**Point defects in crystals that contain silicon and their maximum gap near the Fermi level and maximum atomic spin moment**

Below are 6 point defects in crystals that contain silicon. For each, the maximum gap near the Fermi level and maximum atomic spin moment are given. The values come from TASK calculations in VASP 6.6.1. The atomic positions and cells were relaxed with HSE06 before this step.

| crystal | crystal structure | defect | max. gap near the Fermi level (eV) | max. spin moment of an atom (μB) |
|---|---|---|---|---|
| MgSiN2 | Pna2_1 | Se-doped, cell of 32 atoms | 3.3 | 0.18 |
| Bi2SiO5 | Cmc2_1 | Sb-doped, cell of 32 atoms | 2.2 | 0.23 |
| SiO2 | P6_322 | H-doped, cell of 36 atoms | 4.1 | 0.24 |
| Si2SnN4 | Cc | O-doped, cell of 28 atoms | 1.4 | 0.33 |
| HfSiO4 | I4_1/amd | Rh-doped, cell of 48 atoms | 3.0 | 0.66 |
| CdSiSnO5 | C2/c | Cd vacancy, cell of 47 atoms | 3.2 | 0.79 |

There is no clear link between the maximum atomic spin moment and the maximum gap near the Fermi level in these data. The largest maximum atomic spin moment belongs to the Cd vacancy in CdSiSnO5, at 0.79 μB. The smallest maximum atomic spin moment belongs to Se-doped MgSiN2, at 0.18 μB.